We calculate the formation energy and minimum direct gap of 12 crystals that contain oxygen with PBEsol, using GPAW, and collect the results in the table below. Note the difference in origin: the calculations give the other values, while the formula gives the mean atomic mass.

| crystal | mean atomic mass (u) | formation energy (eV/atom) | minimum direct gap (eV) |
|---|---|---|---|
| KScZr2O6 (I-42m) | 36 | -3.1276 | 3.23 |
| Zr2GeO6 (Immm) | 39 | -2.6505 | 1.00 |
| NaLaTiO4 (I4mm) | 39 | -3.0015 | 2.21 |
| Ca2ScTaO6 (P4/mmm) | 40 | -3.1133 | 1.94 |
| Zr3HfO8 (I-42m) | 48 | -3.5267 | 4.10 |
| LaAl2BiO6 (P4/mmm) | 50 | -2.7301 | 3.24 |
| MgSn2O3 (Cmc2_1) | 52 | -1.7210 | 2.35 |
| ZrHf2TiO8 (I-4) | 52 | -3.4184 | 3.54 |
| W3MoO12 (P4/mmm) | 52 | -2.0913 | 0.22 |
| BaMgZrHfO6 (I-4) | 53 | -3.1339 | 3.84 |
| Ba2CeTiO6 (P4/mmm) | 56 | -3.1300 | 2.15 |
| ScTaSn2O6 (Pmm2) | 56 | -2.3606 | 2.14 |

As the minimum direct gap rises, the formation energy tends to fall. LaAl2BiO6 does not fit this tendency: its minimum direct gap is larger than that of Ba2CeTiO6 (3.24 eV against 2.15 eV), yet its formation energy is higher, -2.7301 eV/atom against -3.1300 eV/atom. Ba2CeTiO6 (2.15 eV) and ScTaSn2O6 (2.14 eV) hardly differ in minimum direct gap. Their formation energy values, -3.1300 eV/atom and -2.3606 eV/atom, differ clearly.